### Calculated net spin moment per atom and density of states near the Fermi level for sheets that contain phosphorus

The table lists 6 sheets that contain phosphorus. For each, it gives the net spin moment per atom and density of states near the Fermi level. All values were calculated with LDA in CP2K.

| crystal | form | net moment per atom (μB) | DOS within 0.2 eV of the Fermi level (states/eV per atom) |
|---|---|---|---|
| MnFePBr | single layer | 1.0 | 0.66 |
| MnPSe3 | single layer | 0.9 | 0.41 |
| CdFePBr | single layer | 0.8 | 0.52 |
| ZnFePBr | single layer | 0.7 | 0.50 |
| ZrMnPTe2 | single layer | 0.3 | 0.45 |
| CaNiPI | 3 layers | 0.0 | 0.84 |

CaNiPI has the highest density of states near the Fermi level in the table, at 0.84 states/eV per atom. MnPSe3 has the lowest, at 0.41 states/eV per atom. Compare the density of states near the Fermi level with the net spin moment per atom. No clear pattern appears.